# Densities of states near the Fermi level of crystals of space group P6_3/mmc

For 11 crystals of space group P6_3/mmc, the table gives the densities of states near the Fermi level as calculated with optB86b-vdW in VASP. The geometries come from an earlier relaxation with r2SCAN. The column of mean atomic mass is derived from the formula and is not a result of the calculations.

```
crystal	DOS within 0.2 eV of the Fermi level (states/eV per atom)	mean atomic mass (u)
Pt2Si	0.378	139.4
Hf2AlN	0.349	99.5
ScCd3	0.609	95.5
Pd2Si	0.454	80.3
Ru2Si	1.345	76.7
Zr3Al	0.843	75.2
GaMo2C	0.579	68.4
LiZn3	0.249	50.8
Ni2Si	0.554	48.5
MgScGe	0.477	47.3
TiN	0.491	30.9
```

Highest value of density of states near the Fermi level: Ru2Si, 1.345 states/eV per atom. Lowest value: LiZn3, 0.249 states/eV per atom. The density of states near the Fermi level does not follow the mean atomic mass in any evident way in this table.

For Ru2Si, the mean atomic mass is 76.7 u and the density of states near the Fermi level is 1.345 states/eV per atom. For Zr3Al, these are 75.2 u and 0.843 states/eV per atom. The mean atomic mass is nearly the same, the density of states near the Fermi level clearly is not. The density of states near the Fermi level decreases at every step along Ni2Si 0.554 states/eV per atom, Pd2Si 0.454 states/eV per atom, Pt2Si 0.378 states/eV per atom, where only one element changes down a group.